# Calculated formation energy, density and band gap for crystals that contain phosphorus

I calculated the formation energy, density and band gap for 11 crystals that contain phosphorus with WC, using SIESTA 5.4.2, and put the results in the table below. As a rule, measured band gaps are larger than those calculated with WC. Bear in mind that some of these crystals exist only on paper, and calculations like these don't show which ones can be made.

```
crystal,structure,formation energy (eV/atom),density (g/cm³),band gap (eV)
GaInAsP,Pmm2,-0.258,4.927,0.23
InBP2,R3m,0.130,4.267,0.00
TaNbP2O10,P4mm,-2.543,4.945,3.08
Mg3SbAsP4,P-43m,-0.102,2.996,0.00
Co3Bi2P2,C2/m,-0.029,9.136,0.00
Al2SbP,P4/mmm,-0.027,4.256,0.00
In3Sb2P,P3m1,-0.072,5.358,0.00
AlGa2BP2N2,Pm,-0.484,4.070,0.00
BP,NiAs type,0.632,3.372,0.00
GaIn3P4,P-43m,-0.233,4.565,0.76
GaIn3SbP3,Pmm2,-0.151,4.962,0.00
```

The density ranges from 2.996 g/cm³ for Mg3SbAsP4 up to 9.136 g/cm³ for Co3Bi2P2. As far as this table goes, the band gap doesn't follow the density in any consistent way. With 4.945 g/cm³ and 4.962 g/cm³, TaNbP2O10 and GaIn3SbP3 are almost level in density. Their band gap is another matter: 3.08 eV against 0.00 eV.